# Point defects in crystals that contain nitrogen: distance to the site's neighbours, density of states near the Fermi level and change in volume per atom

The table below lists the distance to the site's neighbours, density of states near the Fermi level and change in volume per atom of 19 point defects in crystals that contain nitrogen, as calculated with PBEsol in Quantum ESPRESSO.

```
crystal,crystal structure,defect,mean distance to neighbours (Å),DOS within 0.4 eV of the Fermi level (states/eV per atom),change in volume (%)
Ga3AsN2,P3m1,"Si-doped, cell of 24 atoms",2.2826,0.11,4.842
Zr4HfN5,R-3m,20% B,2.3340,0.34,4.002
HfTi3N4,R-3m,"Bi-doped, cell of 32 atoms",2.3422,0.39,2.809
Ca3AuN,Pm-3m,25% C,2.4404,0.55,2.465
Ti2NbN3,Immm,"25% W, −2% biaxial strain in the (010) plane",2.1366,0.38,1.731
Zr2Ti3N5,I4/mmm,20% C,2.2269,0.38,1.686
Hf2Nb2PC2N,I4/mmm,"B-doped, cell of 32 atoms",2.2373,0.37,1.137
Ba3NaN,P6_3/mmc,"C-doped, cell of 30 atoms",2.7422,0.76,0.769
Ti7CN6,R-3m,16.7% O,2.1872,0.41,0.599
CdGeN2,P3m1,25% C,1.8774,0.22,0.476
Hf2CN,R-3m,"Zr-doped, cell of 28 atoms",2.3005,0.22,0.270
Ta2Mo2CN3,P3m1,25% W,2.1945,0.31,0.120
TaWCN,Pmm2,"12.5% O, −2% biaxial strain in the (001) plane",2.2029,0.09,-0.008
WMoN2,P3m1,"Mn-doped, cell of 32 atoms",2.2012,0.39,-0.493
Ti4Al2CN,P-3m1,25% Ga,2.8931,0.42,-0.514
Hf3C2N,I4/mmm,"Nb-doped, cell of 30 atoms",2.2844,0.20,-0.596
ZrTi2N3,P-3m1,25% Nb,2.2197,0.40,-1.044
Nb2Mo2CN3,P3m1,12.5% V,2.1870,0.42,-1.193
Hf5C2N3,C2/m,20% W,2.2398,0.28,-3.155
```

Of the crystals listed, Si-doped Ga3AsN2 has the largest change in volume per atom, at 4.842 %, and Hf5C2N3 with 20% W the smallest change in volume per atom, at -3.155 %. The change in volume per atom and the distance to the site's neighbours show no discernible correlation here. Of the crystals in the table, 9 contain carbon. Their mean change in volume per atom is -0.371 %, while that of the remaining crystals is 1.724 %.